### Computed band gaps, crystals of four elements

For 9 crystals of four elements, the table gives the band gaps as calculated with rSCAN in Quantum ESPRESSO. A relaxation with PBE provides the crystal structures for these calculations. The formula gives the mean atomic mass, so no calculation enters it.

| crystal | structure | band gap (eV) | mean atomic mass (u) |
|---|---|---|---|
| KNbSO2 | P4mm | 1.99 | 39.2 |
| BaAlSiH | P3m1 | 0.92 | 48.4 |
| Sr2ZrHfO6 | P4/mmm | 3.94 | 54.1 |
| RbKAu6S4 | Cm | 1.52 | 119.6 |
| Ni2Pt2RuSi4 | P3m1 | 0.00 | 80.1 |
| KNaAu2S2 | Amm2 | 2.26 | 86.7 |
| SrCuOF | P4/nmm | 0.29 | 46.5 |
| TaCr4CN4 | P3m1 | 0.00 | 45.7 |
| Zr2HfTiO8 | I-42m | 3.88 | 44.7 |

In this table, band gap and mean atomic mass show no clear relation. For the 4 crystals that contain oxygen, the mean band gap is 2.52 eV. For all others it is 0.94 eV.